The table lists the volume per atom, elastic constant C12, elastic constant C11 and minimum optical phonon frequency of 13 crystals of three elements, all calculated with SevenNet-0 in SevenNet 0.13.0.

\begin{tabular}{lrrrr}
\hline
crystal & volume per atom (Å³) & C12 (GPa) & C11 (GPa) & min. optical phonon at Γ (cm⁻¹) \\
\hline
In2TeO (R-3m) & 21.463 & 110.67 & 27.95 & -160 \\
Cd2AsBr (P3m1) & 33.445 & 27.68 & 43.16 & 34 \\
YHF (half-Heusler) & 13.929 & 74.07 & 62.30 & 229 \\
Al3Sb2As (P3m1) & 27.832 & 38.29 & 81.23 & 50 \\
AlInAu (half-Heusler) & 21.758 & 69.42 & 90.62 & 118 \\
LiSc2Co (Heusler) & 16.892 & 48.77 & 111.57 & 73 \\
TiTaCu2 (P-6m2) & 15.279 & 155.13 & 128.03 & 65 \\
MnCo6Pt (P4/mmm) & 11.608 & 155.66 & 215.26 & 76 \\
Fe2Co3Ni3 (R-3m) & 10.876 & 68.48 & 219.88 & 97 \\
NbMoSi4 (P4/mmm) & 14.315 & 145.22 & 256.36 & 91 \\
Nb4WMo5 (P4/mmm) & 16.865 & 206.64 & 283.03 & 37 \\
Co2NiCu (P-6m2) & 11.203 & 214.13 & 337.04 & 81 \\
Ti4C3N (Pm-3m) & 10.006 & 145.58 & 524.72 & 209 \\
\hline
\end{tabular}

On the whole, the volume per atom is smaller where the elastic constant C11 is higher, although the rule is not strict. Not every pair fits, however. Compared with YHF, LiSc2Co has the higher elastic constant C11, 111.57 GPa against 62.30 GPa, and still its volume per atom of 16.892 Å³ is larger than the 13.929 Å³ of YHF. The mean volume per atom is 12.645 Å³ for the 4 crystals that contain cobalt and 19.432 Å³ for those that do not. The volume per atom ranges from 10.006 Å³ for Ti4C3N up to 33.445 Å³ for Cd2AsBr. When reading the phonon frequencies below, treat each negative number as an imaginary frequency. Its presence means that the structure is not stable in this form.